Crystals that contain magnesium: band gap and volume per atom

VASP calculations with PBEsol provided the band gap and volume per atom of the 14 crystals that contain magnesium in the table.

| crystal | structure | band gap (eV) | volume per atom (Å³) |
|---|---|---|---|
| Mg3SeS2 | Cmcm | 3.010 | 18.4 |
| CaMgH4 | I4_1md | 2.928 | 12.5 |
| MgTe | P4_2/mnm | 2.338 | 34.9 |
| Mg4SiPbO8 | F-43m | 1.719 | 10.8 |
| Mg5ZnHg2Se4S4 | Imm2 | 1.259 | 24.5 |
| Li2Mg2CS | P4mm | 1.170 | 15.7 |
| MgCr2NiO8 | C2/m | 0.818 | 11.5 |
| SrCa3Mg8 | P3m1 | 0.000 | 28.3 |
| MgSb2 | I4/mcm | 0.000 | 24.7 |
| MgCu3O4 | P4/mmm | 0.000 | 9.2 |
| Mg3Pd2 | P-3m1 | 0.000 | 18.5 |
| MgMn6InC2 | Fm-3m | 0.000 | 11.4 |
| CaMg14Zr | P-6m2 | 0.000 | 23.3 |
| MgZr2N3Cl | P4/mmm | 0.000 | 13.5 |

No clear relation between the band gap and the volume per atom is apparent in the table. The 3 crystals in the table that contain oxygen differ in mean volume per atom from the others: 10.5 Å³ compared with 20.5 Å³.